The table below lists the outward shift of the neighbours, maximum shift of a host atom, defect formation energy and density of states near the Fermi level of 9 tantalum vacancies. All values were calculated with PBE in VASP.

<table>
<tr><th>crystal</th><th>crystal structure</th><th>defect</th><th>mean outward shift of neighbours (Å)</th><th>max. shift of a host atom (Å)</th><th>defect formation energy (eV)</th><th>DOS within 0.4 eV of the Fermi level (states/eV per atom)</th></tr>
<tr><td>TiTaSiC3</td><td>Imm2</td><td>Ta vacancy, cell of 29 atoms</td><td>0.152</td><td>0.175</td><td>3.99</td><td>0.159</td></tr>
<tr><td>TaNbN2</td><td>Imm2</td><td>Ta vacancy, cell of 31 atoms</td><td>0.119</td><td>0.144</td><td>3.38</td><td>0.228</td></tr>
<tr><td>Ta3NbSi4C8</td><td>P3m1</td><td>Ta vacancy (site 1 of 3), cell of 47 atoms</td><td>0.084</td><td>0.136</td><td>4.20</td><td>0.263</td></tr>
<tr><td>ZrTa2C3</td><td>Pmmn</td><td>Ta vacancy (site 1 of 2), cell of 23 atoms</td><td>0.083</td><td>0.105</td><td>5.67</td><td>0.261</td></tr>
<tr><td>TaW2N3</td><td>P-6m2</td><td>Ta vacancy, cell of 23 atoms</td><td>0.076</td><td>0.098</td><td>-0.01</td><td>0.319</td></tr>
<tr><td>TaNbCN</td><td>R3m</td><td>Ta vacancy, cell of 27 atoms</td><td>0.064</td><td>0.173</td><td>1.89</td><td>0.324</td></tr>
<tr><td>Ti2Ta3NbC6</td><td>Pm</td><td>Ta vacancy (site 1 of 3), cell of 23 atoms</td><td>0.047</td><td>0.064</td><td>5.42</td><td>0.252</td></tr>
<tr><td>TaWSi2C4</td><td>P3m1</td><td>Ta vacancy, cell of 31 atoms</td><td>0.001</td><td>0.155</td><td>3.53</td><td>0.305</td></tr>
<tr><td>Ta4Zn5</td><td>I4/mmm</td><td>Ta vacancy, cell of 26 atoms</td><td>-0.050</td><td>0.256</td><td>2.25</td><td>0.529</td></tr>
</table>

Across most of the table, the crystals with a higher density of states near the Fermi level are the ones with a smaller outward shift of the neighbours. One exception is the Ta vacancy in Ta3NbSi4C8 compared with the Ta vacancy in Ti2Ta3NbC6: its density of states near the Fermi level is higher, 0.263 states/eV per atom against 0.252 states/eV per atom, but its outward shift of the neighbours of 0.084 Å is larger than the 0.047 Å of the Ta vacancy in Ti2Ta3NbC6.